The table lists the band gaps of 15 crystals that contain iodine, which we calculate with PBEsol in Quantum ESPRESSO. The formula alone fixes the mean atomic mass, so the calculations do not affect it.

| crystal | structure | band gap (eV) | mean atomic mass (u) |
|---|---|---|---|
| NaTiIN | R3m | 0.000 | 52.94 |
| Tl6I3N | Fm-3m | 0.000 | 162.10 |
| La2Mn2I | P-6m2 | 0.000 | 102.92 |
| Cu2IF | P3m1 | 0.000 | 68.25 |
| ScV2IN2 | P-6m2 | 0.000 | 50.29 |
| CsAuICl2 | Fmmm | 0.000 | 105.54 |
| RbAu3AsI | P3m1 | 0.161 | 146.37 |
| SeICl | R-3 | 1.042 | 80.44 |
| CuAg3I4 | P-43m | 1.046 | 111.84 |
| Cd2P3I | C2/c | 1.050 | 74.11 |
| BaLi4Se2I2 | P4/mmm | 1.339 | 64.09 |
| Ca6As2IBr3Cl2 | Pmm2 | 1.420 | 59.13 |
| BaI2 | Pnma | 3.144 | 130.38 |
| Li6MgI8 | Fm-3m | 3.408 | 72.08 |
| LiH2IO | Cmcm | 3.693 | 30.37 |

The 3 crystals that contain lithium have a mean band gap of 2.813 eV, the others one of 0.655 eV. Sorting by the mean atomic mass leaves the band gap without any clear pattern.